# Surface energy and electron affinity of films with (11-20) faces that contain phosphorus from calculation

The table lists 9 films with (11-20) faces that contain phosphorus with their surface energy and electron affinity, calculated with LDA in CP2K.

| crystal | crystal structure | film | surface energy (J/m²) | electron affinity (eV) |
|---|---|---|---|---|
| AlGaSbP(11-20) | R3m | 6.2 Å | 0.75 | 5.15 |
| B2PN(11-20) | R3m | 5.8 Å | 0.47 | 4.46 |
| In2AsP(11-20) | P3m1 | 6.3 Å | 0.67 | 4.45 |
| GaTlAsP(11-20) | R3m | 8.3 Å | 0.63 | 4.30 |
| GaInP2(11-20) | R3m | 7.9 Å | 0.84 | 4.29 |
| Ga2AsP(11-20) | R3m | 7.8 Å | 0.87 | 4.21 |
| Al2PN(11-20) | P3m1 | 5.2 Å | 0.91 | 4.09 |
| GaInSbP(11-20) | P3m1 | 8.4 Å | 0.33 | 4.06 |
| AlGaPN(11-20) | R3m | 3.5 Å | 0.62 | 3.49 |

Of all entries, Al2PN(11-20) has the highest surface energy (0.91 J/m²) and GaInSbP(11-20) has the lowest (0.33 J/m²). The surface energy does not follow the electron affinity in any clear way here. The electron affinity is 4.09 eV for Al2PN(11-20) and 4.06 eV for GaInSbP(11-20), nearly the same. The surface energy, however, is 0.91 J/m² for Al2PN(11-20) and 0.33 J/m² for GaInSbP(11-20).